Here 8 crystals of space group P6_3mc are listed with band gaps. These values were calculated in the unnamed plane-wave code with HSEsol. Relaxation of the structures was done separately, with PBEsol. The mean atomic mass is taken from the formula, not from the calculations.

```
crystal	band gap (eV)	mean atomic mass (u)
SiC	3.108	20
ScAl2N3	4.475	23
NaMgP	1.463	26
CaFeSO	0.000	36
NaZnP	1.332	40
NaCdP	0.769	55
NaSnP	1.091	58
NaHgP	0.000	85
```

The band gap falls steadily along NaZnP 1.332 eV, NaCdP 0.769 eV, NaHgP 0.000 eV. In this series one element moves down its group. Where the mean atomic mass is higher, the band gap is usually smaller. The tendency fails for NaSnP and CaFeSO. The mean atomic mass is 58 u for NaSnP and 36 u for CaFeSO. The band gap is 1.091 eV for NaSnP and 0.000 eV for CaFeSO, so that of NaSnP is larger. In the table, 5 crystals contain sodium. Their mean band gap is 0.931 eV, against 2.528 eV for the rest.